**Density and formation energy for a set of crystals that contain tantalum**

Below are 7 crystals that contain tantalum with their density and formation energy. The values come from r2SCAN calculations run in the unnamed plane-wave code.

| crystal | structure | density (g/cm³) | formation energy (eV/atom) |
|---|---|---|---|
| TiTa2Si6 | C222 | 7.48 | -0.498 |
| Ta2Nb3P5 | C2/m | 8.11 | -0.640 |
| TaPb2BiO6 | Pmm2 | 8.86 | -1.831 |
| TaNb4CN4 | P3m1 | 9.40 | -1.140 |
| TaNb2Sb3 | Cm | 9.55 | -0.149 |
| TaNb2N3 | Cm | 10.44 | -1.303 |
| Ta2Nb3N5 | C2/m | 10.96 | -1.111 |

Knowing the formation energy of a crystal here says little about its density. At one end of the density column stands Ta2Nb3N5 with 10.96 g/cm³. At the other end stands TiTa2Si6 with 7.48 g/cm³. The mean density is 10.27 g/cm³ for the 3 crystals that contain nitrogen and 8.50 g/cm³ for all others.